For 9 films that contain aluminium, the electron affinity and minimum direct gap were calculated with LDA using SIESTA. The values are given below. Structural relaxation was done separately with PBEsol, and the relaxed structures were used as input.

```
crystal           crystal structure    film  electron affinity (eV)  minimum direct gap (eV)
AlGaPN(11-20)                   R3m   8.6 Å                   4.493                    0.362
InAlN2(100)                  Pna2_1   8.6 Å                   4.456                    1.275
Al2AsP(11-20)                   R3m   7.9 Å                   4.397                    1.511
AlGaInAs3(100)                 Imm2  10.3 Å                   4.382                    1.004
Al2GaAs2P(11-20)               P3m1   7.9 Å                   4.347                    1.373
GaAlN2(110)                  P4/mmm  10.3 Å                   4.146                    1.213
AlB3N4(11-20)                  P3m1   4.0 Å                   3.945                    1.723
Al2O3(11-20)                    R3m   9.1 Å                   3.754                    3.431
AlPO4(001)                     P2_1  13.4 Å                   3.480                    4.608
```

Minimum direct gap and electron affinity run roughly against each other: the crystals with a larger minimum direct gap mostly have a smaller electron affinity. A counterexample is given by Al2AsP(11-20) and GaAlN2(110). Although Al2AsP(11-20) has the larger minimum direct gap (1.511 eV against 1.213 eV), a larger electron affinity is obtained for it (4.397 eV against 4.146 eV).